On the substitution energy and change in volume per atom of zinc-doped crystals

For 11 zinc-doped crystals, the table gives the substitution energy and change in volume per atom. The values come from calculations with MACE-MPA-0, carried out in MACE 0.3.16.

| crystal | crystal structure | defect | substitution energy (eV) | change in volume (%) |
|---|---|---|---|---|
| BN | wurtzite | Zn-doped, cell of 48 atoms | 5.3 | 4.3 |
| Al3GaO6 | Cm | Zn-doped, cell of 30 atoms | 5.2 | 2.3 |
| CaLaAlO4 | I4mm | Zn-doped, cell of 35 atoms | 5.3 | 2.3 |
| Ni2B | I4/mcm | Zn-doped, cell of 24 atoms | 0.7 | 1.4 |
| Cu2GeS3 | Imm2 | Zn-doped, cell of 30 atoms | -0.5 | 1.2 |
| NiCuPd4Sn2 | Pmmm | Zn-doped, cell of 32 atoms | 0.0 | 1.1 |
| FeIr4 | I4/m | Zn-doped, cell of 30 atoms | 0.2 | 0.3 |
| Al2In5Sb3As4 | R3m | Zn-doped, cell of 42 atoms | 0.1 | 0.0 |
| GaPt6Bi | P4/mmm | Zn-doped, cell of 32 atoms | 0.3 | -0.2 |
| GaHg2PtPb2 | R-3m | Zn-doped, cell of 24 atoms | 0.0 | -0.9 |
| HgSe | P3_221 | Zn-doped, cell of 24 atoms | -0.7 | -1.3 |

Crystals with a higher substitution energy tend to have a larger change in volume per atom as well. One exception is Zn-doped GaPt6Bi. Its substitution energy of 0.3 eV exceeds the -0.5 eV of Zn-doped Cu2GeS3, but its change in volume per atom (-0.2 %) is smaller than that of Zn-doped Cu2GeS3 (1.2 %). Of the crystals in the table, 3 contain aluminium. Their substitution energy averages 3.5 eV, against 0.7 eV for the others. The defects are neutral. Their energies refer to atoms exchanged with the pure elements.